The table listed the substitution energy and distance to the site's neighbours of 7 point defects in crystals that contain oxygen, calculated with rev-vdW-DF2 in CP2K.

\begin{tabular}{lrrrr}
\hline
crystal & crystal structure & defect & substitution energy (eV) & mean distance to neighbours (Å) \\
\hline
RbReO4 & I4\_1/a & Tc-doped, cell of 24 atoms & 1.516 & 1.7373 \\
LiSn2SbO6 & R3 & Nb-doped, cell of 30 atoms & -3.237 & 2.0394 \\
Ba2ZrSnO6 & P4/mmm & Sb-doped, cell of 40 atoms & 1.513 & 2.1122 \\
Ba2HfTiO6 & Fm-3m & Zr-doped, cell of 40 atoms & 0.678 & 2.1149 \\
HfSn3O8 & C222 & Sb-doped, cell of 48 atoms & 1.786 & 2.1212 \\
LaTaO4 & Cmc2\_1 & Hf-doped, cell of 24 atoms & 1.192 & 2.5119 \\
BaTiO3 & Amm2 & Y-doped, cell of 40 atoms & -0.199 & 2.7668 \\
\hline
\end{tabular}

Of the crystals listed, Y-doped BaTiO3 had the largest distance to the site's neighbours, 2.7668 Å, and Tc-doped RbReO4 had the smallest distance to the site's neighbours, 1.7373 Å. Between the substitution energy and the distance to the site's neighbours, the table revealed no consistent tendency. The defects were taken as neutral, and their energies were given for atoms exchanged with the pure elements.